Here are 8 crystals that contain thallium with their Fermi velocity and density of states near the Fermi level. Every value comes from an r2SCAN calculation in GPAW 26.7.0. Structure relaxation was done first, with PBEsol, and the values here build on those structures.

```
crystal,structure,mean Fermi velocity (×10⁵ m/s),DOS within 0.2 eV of the Fermi level (states/eV per atom)
LaTl,CsCl type,3.12,0.8
YTl,CsCl type,4.14,0.6
TlAuP2,R3m,6.24,0.6
SrTl,CsCl type,8.83,0.5
GaTlBi2,P4/mmm,10.07,0.5
CaTl,CsCl type,10.14,0.4
InTl,R-3m,12.82,0.4
LuTlCu2,Heusler,8.33,0.3
```

The Fermi velocity spans from LaTl, at 3.12 ×10⁵ m/s, to InTl, at 12.82 ×10⁵ m/s. Fermi velocity and density of states near the Fermi level roughly move against each other: where the Fermi velocity is higher, the density of states near the Fermi level is mostly lower. The trend fails for GaTlBi2 and LuTlCu2. GaTlBi2 leads in Fermi velocity, 10.07 ×10⁵ m/s to 8.33 ×10⁵ m/s, and yet its density of states near the Fermi level of 0.5 states/eV per atom is higher than the 0.3 states/eV per atom of LuTlCu2.